### Maximum instantaneous d-shell moment and maximum lasting d-shell moment for a set of crystals of three elements

Below you will find 19 crystals of three elements, together with their maximum instantaneous d-shell moment and maximum lasting d-shell moment. These numbers were calculated using w2dynamics and PBEsol+DMFT. Note for beginners: the structures were not relaxed with the same method. That step was done beforehand with r2SCAN. The DMFT results are for the paramagnetic state at 600 K. The mean atomic mass is included for comparison. It follows from the formula rather than from the calculations.

```
crystal                max. instantaneous moment of a d shell (μB)  max. lasting moment of a d shell (μB)  mean atomic mass (u)
MnPt2Sn (Heusler)                                              4.0                                  3.922                140.95
MgFe3O4 (Pm-3m)                                                3.9                                  3.843                 31.98
FeCo3Ge (Cmcm)                                                 2.7                                  2.518                 61.05
Ti3CrN4 (Pm-3m)                                                2.8                                  2.297                 31.45
NiWO4 (P2/c)                                                   1.9                                  1.837                 51.09
CoNi6Sn (P4/mmm)                                               1.8                                  1.498                 66.23
TiVO4 (I4_1md)                                                 1.6                                  0.775                 27.13
In12FeOs3 (Amm2)                                               1.8                                  0.126                125.27
Nb2Al3Ir (P6_3/mmc)                                            1.7                                  0.086                 76.50
TaNb2Ge6 (C222)                                                1.7                                  0.083                 89.17
TaV3B4 (Cm)                                                    1.8                                  0.074                 47.13
Nb3CN2 (Amm2)                                                  1.6                                  0.042                 53.12
SrTiO3 (P2_1/m)                                                1.2                                  0.027                 36.70
LiNbS2 (P6_3/mmc)                                              1.7                                  0.019                 40.99
LaNiBi (half-Heusler)                                          1.0                                  0.016                135.53
ScPdSb (half-Heusler)                                          0.7                                  0.015                 91.05
TaNbN2 (Pc)                                                    1.6                                  0.015                 75.47
TiRhAs (half-Heusler)                                          1.6                                  0.006                 75.23
LaNbS4 (I4_1/a)                                                1.6                                  0.000                 60.01
```

The maximum instantaneous d-shell moment and the maximum lasting d-shell moment tend to rise together in this table, although not without exception. Compared with TiVO4, TaV3B4 has the larger maximum instantaneous d-shell moment (1.8 μB against 1.6 μB), yet its maximum lasting d-shell moment of 0.074 μB is smaller than the 0.775 μB of TiVO4. The same thing happens with LaNbS4 and LaNiBi. Although LaNbS4 has a larger maximum instantaneous d-shell moment than LaNiBi (1.6 μB versus 1.0 μB), its maximum lasting d-shell moment is smaller (0.000 μB versus 0.016 μB). The 3 crystals that contain iron have a mean maximum lasting d-shell moment of 2.162 μB, while the rest have a mean of 0.669 μB.